The table below lists 19 point defects in crystals that contain oxygen with their substitution energy, change in volume per atom and distance to the site's neighbours, all calculated with r2SCAN+D3(BJ) in the unnamed plane-wave code.

| crystal | crystal structure | defect | substitution energy (eV) | change in volume (%) | mean distance to neighbours (Å) |
|---|---|---|---|---|---|
| SnO | P4/nmm | Lu-doped, cell of 32 atoms | -3.26 | -2.715 | 2.16 |
| BaO | NiAs type | Ca-doped, cell of 36 atoms | -0.09 | -1.805 | 2.53 |
| CaTa4O11 | P6_322 | V-doped, cell of 32 atoms | 2.81 | -1.251 | 1.91 |
| SrZrO3 | Pnma | Ta-doped, cell of 40 atoms | 2.65 | -0.715 | 2.01 |
| ZrO2 | P2_1/c | Ru-doped, cell of 24 atoms | 9.12 | -0.572 | 2.14 |
| Mg4CdO5 | I4/m | B-doped, cell of 40 atoms | 1.10 | -0.472 | 2.00 |
| Bi2S2O | Cmme | P-doped, cell of 30 atoms | 2.02 | -0.447 | 2.80 |
| NiO2 | CdI2 type | Co-doped, cell of 54 atoms | -0.41 | 0.013 | 1.86 |
| LiTaO3 | R3c | Ru-doped, cell of 40 atoms | 5.89 | 0.522 | 2.12 |
| SrO2 | Cmcm | La-doped, cell of 36 atoms | -1.90 | 0.590 | 2.48 |
| Mg3Nb6O11 | P-3m1 | Zr-doped, cell of 40 atoms | -0.66 | 0.667 | 2.15 |
| GaInO3 | P6_3/mmc | Hg-doped, cell of 40 atoms | 5.21 | 0.782 | 2.27 |
| Ba2IrO4 | I4/mmm | F-doped, cell of 35 atoms | -1.57 | 0.814 | 2.26 |
| CaZnC2O6 | R-3 | Al-doped, cell of 40 atoms | -0.04 | 0.866 | 1.76 |
| CdSn5O6 | Pmm2 | F-doped, cell of 24 atoms | -0.67 | 0.925 | 2.37 |
| La2O3 | Ia-3 | Ba-doped, cell of 40 atoms | 4.56 | 1.144 | 2.65 |
| TiAl2O5 | Cmcm | Zn-doped, cell of 48 atoms | 6.43 | 1.212 | 2.02 |
| K2TaSbO6 | Fm-3m | F-doped, cell of 40 atoms | 0.67 | 2.454 | 2.12 |
| SrBi2O6 | P-31m | P-doped, cell of 27 atoms | 2.07 | 5.920 | 2.15 |

In this table the substitution energy and the distance to the site's neighbours show no clear relation. Ru-doped ZrO2 has the highest substitution energy in the table at 9.12 eV, and Lu-doped SnO the lowest substitution energy at -3.26 eV. Defects are taken as neutral, and atoms removed or added are exchanged with the pure elements.